Below you find the net spin moments per atom of 10 crystals of space group P-4m2. None of these values were measured. They were calculated with r2SCAN in VASP 6.6.1. Keep in mind how the structures were prepared. They were relaxed earlier with PBE+U. One column is different from the others. The mean atomic mass comes from the formula, not from the calculations.

| crystal | net moment per atom (μB) | mean atomic mass (u) |
|---|---|---|
| CoNi9Cu2O16 | 0.036 | 34.65 |
| Cs3KMn2F12 | 0.333 | 43.09 |
| CsK3V2F12 | 0.111 | 32.23 |
| MgZn3Fe8O16 | 0.000 | 32.97 |
| CsRb3V2F12 | 0.111 | 39.95 |
| Mn9Co3O16 | 0.071 | 33.12 |
| Li3V8ZnO16 | 0.000 | 26.78 |
| RbK3V2F12 | 0.111 | 29.59 |
| CsNa3V2F12 | 0.111 | 29.54 |
| MgCr8Co3O16 | 0.536 | 31.18 |

Sorting the crystals by net spin moment per atom does not sort them by mean atomic mass. No clear link between the two appears here.